### How antimony-doped crystals compare in change in volume per atom, distance to the site's neighbours and gap between filled and empty levels

This table gathers 9 antimony-doped crystals and gives the change in volume per atom, distance to the site's neighbours and gap between filled and empty levels of each, as HSE06 predicts them in the unnamed code.

```
crystal	crystal structure	defect	change in volume (%)	mean distance to neighbours (Å)	gap between filled and empty levels (eV)
In4CuAg3Te8	P-4	Sb-doped, cell of 32 atoms	-0.298	2.735	0.00
Zn2PN3	Cmc2_1	Sb-doped, cell of 36 atoms	6.863	2.306	2.49
Sr2ZnBiP	P2_1/m	Sb-doped, cell of 30 atoms	-0.504	2.673	0.90
Nb2O5	C2/c	Sb-doped, cell of 42 atoms	-0.350	1.982	4.21
Cu3AsS4	Pmn2_1	Sb-doped, cell of 32 atoms	2.203	2.531	0.00
Sc4C3	I-43d	Sb-doped, cell of 28 atoms	1.647	2.182	1.34
CuAgHgGeTe4	I-4	Sb-doped, cell of 32 atoms	2.122	2.843	0.00
In2CuAsSe2	I-4m2	Sb-doped, cell of 30 atoms	1.527	2.677	0.00
Ga2Te3	I4_1md	Sb-doped, cell of 30 atoms	-0.073	2.642	0.88
```

On average, the gap between filled and empty levels comes to 0.00 eV for the 4 crystals that contain copper and to 1.96 eV for the rest. Crystals with a larger gap between filled and empty levels mostly have a smaller distance to the site's neighbours. The trend does not hold for Sb-doped Sr2ZnBiP and Sb-doped Cu3AsS4. The gap between filled and empty levels of Sb-doped Sr2ZnBiP (0.90 eV) exceeds that of Sb-doped Cu3AsS4 (0.00 eV), while the distance to the site's neighbours of Sb-doped Sr2ZnBiP (2.673 Å) is larger than the 2.531 Å of Sb-doped Cu3AsS4.